### Point defects in crystals that contain magnesium, calculated maximum atomic spin moment, distance to the site's neighbours and change in volume per atom

Listed here are 8 point defects in crystals that contain magnesium and their maximum atomic spin moment, distance to the site's neighbours and change in volume per atom, each value calculated by the unnamed code with r2SCAN+D4.

| crystal | crystal structure | defect | max. spin moment of an atom (μB) | mean distance to neighbours (Å) | change in volume (%) |
|---|---|---|---|---|---|
| MgZnH4O4 | C2/m | Cu-doped, cell of 40 atoms | 0.7 | 2.11 | -0.286 |
| Mg2ZnO3 | P-3m1 | Cu-doped, cell of 54 atoms | 0.7 | 2.13 | -0.101 |
| MgZn3O4 | P3m1 | N-doped, cell of 32 atoms | 0.4 | 1.97 | 0.203 |
| Mg2SiO4 | spinel | As-doped, cell of 28 atoms | 0.3 | 2.14 | 9.136 |
| MgO | rock salt | P-doped, cell of 32 atoms | 0.3 | 2.33 | 7.275 |
| MgS | rock salt | 3.7% As | 0.3 | 2.65 | 0.809 |
| Mg2Zn3S5 | R3m | Sb-doped, cell of 40 atoms | 0.2 | 2.70 | 1.613 |
| MgSe | wurtzite | Na-doped, cell of 36 atoms | 0.1 | 2.78 | 1.354 |

Distance to the site's neighbours tends to be smaller where maximum atomic spin moment is larger. Cu-doped Mg2ZnO3 and N-doped MgZn3O4 go against this: Cu-doped Mg2ZnO3 has the larger maximum atomic spin moment (0.7 μB against 0.4 μB) but the larger distance to the site's neighbours (2.13 Å against 1.97 Å). Crystals that contain oxygen (5 of them) average 0.5 μB in maximum atomic spin moment. The others average 0.2 μB.